For 11 crystals of the Cu3Au type, the maximum zone-centre phonon frequency without LO shift and formation energy were calculated with r2SCAN, using VASP. The table collects the results.

| crystal | max. phonon at Γ, no LO shift (cm⁻¹) | formation energy (eV/atom) |
|---|---|---|
| Pt3Rh | 203.26 | -0.013 |
| Pt3Sn | 171.50 | -0.392 |
| AgAu3 | 149.70 | -0.063 |
| LaIn3 | 142.12 | -0.598 |
| CuAu3 | 157.84 | -0.030 |
| Ni3Ge | 297.99 | -0.256 |
| Co3Pt | 223.44 | -0.110 |
| Ag3Au | 160.07 | -0.061 |
| Pd3Sn | 198.33 | -0.499 |
| ThRh3 | 174.12 | -0.743 |
| PtRu3 | 187.87 | 0.059 |

The maximum zone-centre phonon frequency without LO shift ranges from 142.12 cm⁻¹ for LaIn3 to 297.99 cm⁻¹ for Ni3Ge. Knowing the maximum zone-centre phonon frequency without LO shift of a crystal here says little about its formation energy. The 3 crystals that contain gold have a mean maximum zone-centre phonon frequency without LO shift of 155.87 cm⁻¹, the others one of 199.83 cm⁻¹.